We use VASP to calculate, with PBE, the density and lattice parameter a of 12 crystals of space group F-43m that contain germanium. The table collects the results.

```json
[
  {"crystal": "GeBiO4", "density (g/cm³)": 7.783, "a (Å)": 6.656},
  {"crystal": "PtSiGe4", "density (g/cm³)": 7.498, "a (Å)": 7.691},
  {"crystal": "Zr4PdGe", "density (g/cm³)": 7.258, "a (Å)": 7.926},
  {"crystal": "PtSi4Ge", "density (g/cm³)": 6.582, "a (Å)": 7.266},
  {"crystal": "PdGeF4", "density (g/cm³)": 5.982, "a (Å)": 6.567},
  {"crystal": "SiGe5", "density (g/cm³)": 5.455, "a (Å)": 7.810},
  {"crystal": "CaGe4N", "density (g/cm³)": 5.073, "a (Å)": 7.670},
  {"crystal": "BaGeP4", "density (g/cm³)": 4.168, "a (Å)": 8.103},
  {"crystal": "Li4TmGe", "density (g/cm³)": 4.125, "a (Å)": 7.570},
  {"crystal": "Ge6N", "density (g/cm³)": 4.104, "a (Å)": 8.996},
  {"crystal": "GeCl5", "density (g/cm³)": 3.118, "a (Å)": 8.105},
  {"crystal": "Ti2Ge", "density (g/cm³)": 2.903, "a (Å)": 9.168}
]
```

Ti2Ge has the largest lattice parameter a in the table, 9.168 Å, and PdGeF4 has the smallest lattice parameter a, 6.567 Å. Crystals with a higher density mostly have a smaller lattice parameter a.

Compare Zr4PdGe and Li4TmGe. The density of Zr4PdGe is higher, 7.258 g/cm³ against 4.125 g/cm³, but its lattice parameter a is larger: 7.926 Å against 7.570 Å. We find a further counterexample in PtSiGe4 and PdGeF4. The density of PtSiGe4 is higher (7.498 g/cm³ compared with 5.982 g/cm³), but the lattice parameter a of PtSiGe4 is larger than that of PdGeF4, at 7.691 Å against 6.567 Å.